### Density and volume per atom for a set of crystals that contain tantalum

For 12 crystals that contain tantalum, the table gives the density and volume per atom. These are calculated values, obtained with RPBE in VASP. The mean atomic mass is not a calculated result. It follows directly from the chemical formula.

| crystal | structure | density (g/cm³) | volume per atom (Å³) | mean atomic mass (u) |
|---|---|---|---|---|
| TaAs2 | P6_222 | 10.56 | 17.3 | 110.26 |
| Ta2NbGe6 | C222 | 9.78 | 16.8 | 98.95 |
| TaW3 | Fm-3m | 18.30 | 16.6 | 183.12 |
| TaCo2Ag | Heusler | 12.02 | 14.0 | 101.67 |
| Ta2N | CdI2 type | 15.12 | 13.8 | 125.30 |
| Ta3AlC2 | P6_3/mmc | 12.11 | 13.6 | 98.98 |
| TaNbN2 | P-6 | 10.56 | 11.9 | 75.47 |
| Ta3NbV2N6 | P3 | 10.23 | 11.1 | 68.47 |
| TaN | I4_1md | 14.58 | 11.1 | 97.48 |
| TaNb3N4 | C2 | 9.65 | 11.1 | 64.46 |
| TaMoC2 | R-3m | 11.40 | 11.0 | 75.23 |
| TaVN2 | P-6 | 9.98 | 10.8 | 64.98 |

Looking down the table, you will see that a higher mean atomic mass mostly comes with a larger volume per atom, although not in every case. There are exceptions, Ta2NbGe6 among them. Its volume per atom (16.8 Å³) is larger than that of Ta2N (13.8 Å³), while its mean atomic mass (98.95 u) is lower than that of Ta2N (125.30 u).

If you separate out the 6 crystals that contain nitrogen, their mean volume per atom comes to 11.6 Å³. The remaining crystals have a mean of 14.9 Å³. Ta2NbGe6 and TaW3 are almost equal in volume per atom, at 16.8 Å³ and 16.6 Å³. In mean atomic mass they are clearly apart, at 98.95 u and 183.12 u. The densities here are probably a bit low, since RPBE usually gives slightly larger volumes than measured.